**Results for crystals of space group P-6 that contain tin: lattice parameter c, elastic constant C44 and elastic constant C33**

Below are the lattice parameter c, elastic constant C44 and elastic constant C33 of 7 crystals of space group P-6 that contain tin. None of these values is measured: each was calculated with MACE-MPA-0, using MACE 0.3.16.

```
crystal      c (Å)  C44 (GPa)  C33 (GPa)
Ge3Sn3P2N6  3.2344      23.10        176
Ge3Sn3N8    3.2754      38.71        248
Ni6SiGeSn   3.3517      58.09        143
Co6SiGeSn   3.4941      70.35        182
Pd6SiGeSn   3.5667      58.22        145
Hf3Sn3P5N3  3.6602      18.25        129
CaHgSnSe3   4.3815       3.97         25
```

Of the crystals in the table, CaHgSnSe3 has the largest lattice parameter c (4.3815 Å) and Ge3Sn3P2N6 the smallest lattice parameter c (3.2344 Å). The lattice parameter c and the elastic constant C33 broadly move in opposite directions. A crystal with a larger lattice parameter c will usually have a lower elastic constant C33, though not always. Ge3Sn3N8 and Ge3Sn3P2N6 go against this tendency. The lattice parameter c is larger for Ge3Sn3N8 (3.2754 Å) than for Ge3Sn3P2N6 (3.2344 Å), whereas the elastic constant C33 of Ge3Sn3N8, 248 GPa, is higher than that of Ge3Sn3P2N6, 176 GPa.